### Crystals of space group P4/nmm that contain silicon and their density, lattice parameter c and elastic constant C12

Below you'll find 14 crystals of space group P4/nmm that contain silicon with their density, lattice parameter c and elastic constant C12. These are calculated values. The method was PET-OMAD-S, run in UPET 0.3.1.

| crystal | density (g/cm³) | c (Å) | C12 (GPa) |
|---|---|---|---|
| MgAlSi | 2.47 | 6.85 | 35.0 |
| ZrSiO | 5.77 | 7.26 | 133.4 |
| HfTaSi | 12.29 | 7.29 | 198.4 |
| ZrTaSi | 9.33 | 7.36 | 184.5 |
| MoSiAs | 7.30 | 7.58 | 150.8 |
| WSiAs | 10.49 | 7.59 | 163.8 |
| CaSiBN | 3.09 | 7.90 | 92.8 |
| HfSiS | 8.15 | 7.94 | 96.7 |
| ZrSiS | 5.06 | 8.03 | 93.5 |
| HfSiSe | 8.98 | 8.26 | 84.1 |
| ZrSiSe | 6.11 | 8.34 | 76.1 |
| TaSiBi | 12.04 | 8.37 | 103.4 |
| HfRhSiP | 9.26 | 8.94 | 291.2 |
| HfAgSi2 | 8.75 | 9.23 | 127.9 |

HfRhSiP comes out with the highest elastic constant C12, 291.2 GPa. At the other end is MgAlSi, with 35.0 GPa. Crystals with a higher density mostly have a higher elastic constant C12 as well. It is a tendency, not a strict rule. HfSiSe and ZrSiO go against this. HfSiSe has the higher density, 8.98 g/cm³ against 5.77 g/cm³. Yet its elastic constant C12 is lower, 84.1 GPa against 133.4 GPa. Moving one element down its group, we get ZrSiO 133.4 GPa, ZrSiS 93.5 GPa, ZrSiSe 76.1 GPa. The elastic constant C12 is lower at each step.